Crystals that contain silicon and their volume per atom, density and formation energy

In this section we compare 16 crystals that contain silicon. With PBEsol in VASP 6.6.1, we calculate their volume per atom, density and formation energy, which the table lists. The mean atomic mass does not come from the calculations. It follows directly from the chemical formula.

| crystal | structure | mean atomic mass (u) | volume per atom (Å³) | density (g/cm³) | formation energy (eV/atom) |
|---|---|---|---|---|---|
| VNiRu2Si4 | Pm | 53.0 | 13.0 | 6.8 | -0.532 |
| Nb2CrSi6 | C222 | 45.1 | 13.5 | 5.5 | -0.541 |
| NiPdSiGe | P2_1 | 66.5 | 13.9 | 7.9 | -0.484 |
| ZrSiN2 | P4/mmm | 36.8 | 11.1 | 5.5 | -0.730 |
| TiNbSi4 | I4/mmm | 42.2 | 16.2 | 4.3 | -0.183 |
| Zr2NbSiO8 | I-4 | 36.0 | 10.5 | 5.7 | -3.103 |
| Mn2GaCo4Si | P4/nmm | 55.4 | 10.9 | 8.4 | -0.379 |
| Ti2CdSi | Pmmm | 59.1 | 16.0 | 6.1 | -0.305 |
| Si3Bi4O12 | I-43d | 58.5 | 14.3 | 6.8 | -2.108 |
| CoNi2Pd3Si3 | P3m1 | 64.4 | 13.8 | 7.8 | -0.303 |
| TiTa2VSi8 | Cm | 57.1 | 14.1 | 6.7 | -0.436 |
| Ta3Nb2Si5 | Immm | 86.9 | 16.6 | 8.7 | -0.152 |
| Pd3Pt3Si2Ge | P-6 | 114.8 | 14.5 | 13.2 | -0.699 |
| TiSiO4 | Ima2 | 23.3 | 22.4 | 1.7 | -2.942 |
| SrHfSi3O9 | P-6c2 | 35.3 | 13.6 | 4.3 | -3.148 |
| Fe6SiGe2Sn3 | P3m1 | 72.0 | 15.2 | 7.9 | -0.115 |

The mean atomic mass and the density mostly rise together: a higher mean atomic mass usually comes with a higher density. Compared with Mn2GaCo4Si, Ti2CdSi goes against the trend. It has a higher mean atomic mass, 59.1 u instead of 55.4 u, and still its density of 6.1 g/cm³ is lower than the 8.4 g/cm³ of Mn2GaCo4Si. The larger volume per atom of Ti2CdSi accounts for its lower density. It amounts to 16.0 Å³, compared with 10.9 Å³ for Mn2GaCo4Si. Because density is mean atomic mass over volume per atom, this outweighs the heavier atoms of Ti2CdSi. Pd3Pt3Si2Ge has the highest density in the table (13.2 g/cm³), and TiSiO4 has the lowest density (1.7 g/cm³). The 3 crystals that contain germanium have a mean density of 9.7 g/cm³, while the others average 6.0 g/cm³.